The table lists mean nearest-neighbour distance, elastic constant C33 and shear modulus for 8 crystals of three elements. All values were calculated with PET-MAD-S 1.6+D3(BJ) in UPET.

<table>
<tr><th>crystal</th><th>mean nearest-neighbour distance (Å)</th><th>C33 (GPa)</th><th>shear modulus (GPa)</th></tr>
<tr><td>InAlSb2 (P-4m2)</td><td>2.706</td><td>66.8</td><td>22</td></tr>
<tr><td>In5Sb3P2 (R3m)</td><td>2.663</td><td>97.9</td><td>23</td></tr>
<tr><td>KLuS2 (R-3m)</td><td>2.802</td><td>84.6</td><td>34</td></tr>
<tr><td>Al8As5P3 (R3m)</td><td>2.400</td><td>150.2</td><td>43</td></tr>
<tr><td>Al2PN (P3m1)</td><td>2.015</td><td>254.2</td><td>63</td></tr>
<tr><td>SiSnC2 (P3m1)</td><td>1.975</td><td>433.1</td><td>120</td></tr>
<tr><td>Al4GaN5 (R3m)</td><td>1.889</td><td>449.0</td><td>128</td></tr>
<tr><td>Si3Ge3N8 (R-3m)</td><td>1.871</td><td>662.2</td><td>213</td></tr>
</table>

KLuS2 has the largest mean nearest-neighbour distance in the table, at 2.802 Å. Si3Ge3N8 has the smallest, at 1.871 Å. A larger mean nearest-neighbour distance mostly goes with a lower elastic constant C33 here. Compare KLuS2 (mean nearest-neighbour distance 2.802 Å, elastic constant C33 84.6 GPa) with InAlSb2 (mean nearest-neighbour distance 2.706 Å, elastic constant C33 66.8 GPa). KLuS2 has the larger mean nearest-neighbour distance, yet the higher elastic constant C33.